Volume per atom and band gap across a set of crystals that contain arsenic

Here we look at 6 crystals that contain arsenic. For each one, the volume per atom and band gap were computed with WC, using GPAW, and the results are collected in the table.

```
crystal,structure,volume per atom (Å³),band gap (eV)
In3Sb2As,I-4m2,32.2,0.00
AlAs,Cmcm,18.2,0.00
In4As3P,I-42m,27.4,0.00
SrPtAs,P6_3/mmc,23.4,0.00
GaInSbAs,P3m1,28.5,0.00
B2SbAs,R3m,15.7,0.62
```

- For volume per atom, the table runs from 15.7 Å³ for B2SbAs up to 32.2 Å³ for In3Sb2As.
- Sort the rows by volume per atom and the band gap mostly drops as you go, so a larger volume per atom usually means a smaller band gap.
- Averaged over the 3 crystals that contain indium, the volume per atom is 29.4 Å³, compared with 19.1 Å³ for the remaining crystals.

As a rule, band gaps from WC come out smaller than the measured ones.